# Computed distance to the site's neighbours and change in volume per atom of point defects in crystals that contain carbon

For 11 point defects in crystals that contain carbon, the distance to the site's neighbours and change in volume per atom given here were obtained from calculations with GFN1-xTB, performed in tblite 0.8.0.

<table>
<tr><th>crystal</th><th>crystal structure</th><th>defect</th><th>mean distance to neighbours (Å)</th><th>change in volume (%)</th></tr>
<tr><td>Si3PbC4</td><td>P3m1</td><td>Ta-doped, cell of 32 atoms</td><td>2.14</td><td>-1.5</td></tr>
<tr><td>NbSi3C4</td><td>P3m1</td><td>Ga-doped, cell of 32 atoms</td><td>2.09</td><td>-0.3</td></tr>
<tr><td>TiVCN</td><td>R3m</td><td>14.3% O</td><td>2.09</td><td>0.3</td></tr>
<tr><td>SiGe4C</td><td>P3m1</td><td>Al-doped, cell of 24 atoms</td><td>2.44</td><td>0.5</td></tr>
<tr><td>SiGe4C5</td><td>Cm</td><td>Ga-doped, cell of 30 atoms</td><td>2.11</td><td>0.8</td></tr>
<tr><td>Ti5C2N3</td><td>I4/mmm</td><td>10% Hf</td><td>2.17</td><td>1.2</td></tr>
<tr><td>Si4Ge3C</td><td>P-43m</td><td>12.5% Al</td><td>2.19</td><td>1.3</td></tr>
<tr><td>Si5SnC6</td><td>Cm</td><td>Ga-doped, cell of 24 atoms</td><td>2.07</td><td>1.6</td></tr>
<tr><td>Si6SnC7</td><td>R3m</td><td>4.76% P</td><td>2.24</td><td>2.4</td></tr>
<tr><td>Ti4C3N</td><td>Pm-3m</td><td>P-doped, cell of 32 atoms</td><td>2.34</td><td>3.6</td></tr>
<tr><td>Ge5C</td><td>P-62m</td><td>16.7% As</td><td>2.00</td><td>3.9</td></tr>
</table>

The change in volume per atom ranges from -1.5 % for Ta-doped Si3PbC4 to 3.9 % for Ge5C with 16.7% As. The values given here reveal no systematic dependence of the change in volume per atom on the distance to the site's neighbours. A comparison of averages gives a mean change in volume per atom of 0.7 % for the 7 crystals that contain silicon, against 2.2 % for all other entries.